The elastic constant C11, mean nearest-neighbour distance and minimum optical phonon frequency of 6 crystals of two elements were calculated with MEAM, using LAMMPS, and are collected in the table. The mean atomic mass is fixed by the formula and is not an output of the calculations.

| crystal | structure | C11 (GPa) | mean nearest-neighbour distance (Å) | mean atomic mass (u) | min. optical phonon at Γ (cm⁻¹) |
|---|---|---|---|---|---|
| SiC | wurtzite | 472 | 1.89 | 20.05 | 257 |
| AlN | wurtzite | 328 | 1.89 | 20.49 | 195 |
| Fe5Ni | R-3m | 177 | 2.36 | 56.32 | 69 |
| V3Ni2 | I4/mmm | 276 | 2.52 | 54.04 | 88 |
| NiPd | WC type | 294 | 2.65 | 82.56 | 118 |
| FePd | NiAs type | 286 | 2.67 | 81.13 | 57 |

The highest elastic constant C11 belongs to SiC (472 GPa) and the lowest to Fe5Ni (177 GPa). There is a general tendency for the minimum optical phonon frequency to increase with the elastic constant C11. Compare FePd with Fe5Ni: the elastic constant C11 is 286 GPa and 177 GPa respectively, so FePd has the higher elastic constant C11, yet its minimum optical phonon frequency is lower (57 cm⁻¹ against 69 cm⁻¹). The 3 crystals that contain nickel have a mean elastic constant C11 of 249 GPa. The others average 362 GPa.